The densities of states near the Fermi level given below for 7 crystals of space group R3 were obtained from LDA calculations performed with Quantum ESPRESSO. The atomic positions and cell parameters used were those obtained from a previous PBEsol relaxation. The mean atomic mass requires no calculation, being determined by the composition of each crystal.

| crystal | mean atomic mass (u) | DOS within 0.2 eV of the Fermi level (states/eV per atom) |
|---|---|---|
| V2AlGaO6 | 29.46 | 0.590 |
| Fe3SbO6 | 38.53 | 0.716 |
| Co3NiSi4 | 43.48 | 0.385 |
| CdCuSn2O6 | 50.94 | 0.349 |
| NbCr2AlSe6 | 69.77 | 0.370 |
| TaCr2AlSe6 | 78.58 | 0.374 |
| InAgAu4 | 168.43 | 0.305 |

There is a general tendency for the mean atomic mass to decrease as the density of states near the Fermi level increases. A comparison of TaCr2AlSe6 and CdCuSn2O6 runs against this tendency. TaCr2AlSe6 has the higher density of states near the Fermi level of the two (0.374 states/eV per atom against 0.349 states/eV per atom), while its mean atomic mass (78.58 u) is higher than that of CdCuSn2O6 (50.94 u). Averaged over the 3 crystals that contain oxygen, the density of states near the Fermi level is 0.552 states/eV per atom. For the other crystals the average is 0.358 states/eV per atom. Across the table, the density of states near the Fermi level is highest for Fe3SbO6 (0.716 states/eV per atom) and lowest for InAgAu4 (0.305 states/eV per atom).